Ionisation energy, minimum direct gap and electron affinity of films that contain germanium

Here are ionisation energy, minimum direct gap and electron affinity for 9 films that contain germanium. All values come from PW91 calculations run in VASP. Before these calculations, all structures had been relaxed with PBE.

| crystal | crystal structure | film | ionisation energy (eV) | minimum direct gap (eV) | electron affinity (eV) |
|---|---|---|---|---|---|
| GeO2(001) | P4_12_12 | 7.3 Å | 8.133 | 1.93 | 6.199 |
| SiGeO4(100) | Cmmm | 9.2 Å | 7.856 | 2.33 | 5.523 |
| GeSe2(010) | Fdd2 | 22.1 Å | 5.783 | 1.07 | 4.732 |
| Si3GeC2(100) | C2 | 10.2 Å | 4.856 | 0.21 | 4.644 |
| SnGeSiC(11-20) | P3m1 | 7.5 Å | 4.593 | 0.16 | 4.434 |
| GeSn(110) | zinc blende | 8.8 Å, H-capped | 4.601 | 0.54 | 4.057 |
| SiGe5(100) | Imm2 | 8.1 Å, H-capped | 4.596 | 1.23 | 3.577 |
| SiGe3(10-10) | P6_3mc | 3.5 Å, H-capped | 4.966 | 1.64 | 3.341 |
| Mg2Ge(111) | antifluorite | 14.8 Å | 3.312 | 0.74 | 2.853 |

In most cases the crystal with the larger minimum direct gap also has the higher ionisation energy. Not every pair follows it. For SiGe5(100) the minimum direct gap is 1.23 eV and for Si3GeC2(100) it is 0.21 eV, but the ionisation energy of SiGe5(100) (4.596 eV) is lower than that of Si3GeC2(100) (4.856 eV). The minimum direct gap of SiGeO4(100) is largest in the table at 2.33 eV, while that of SnGeSiC(11-20) is smallest at 0.16 eV.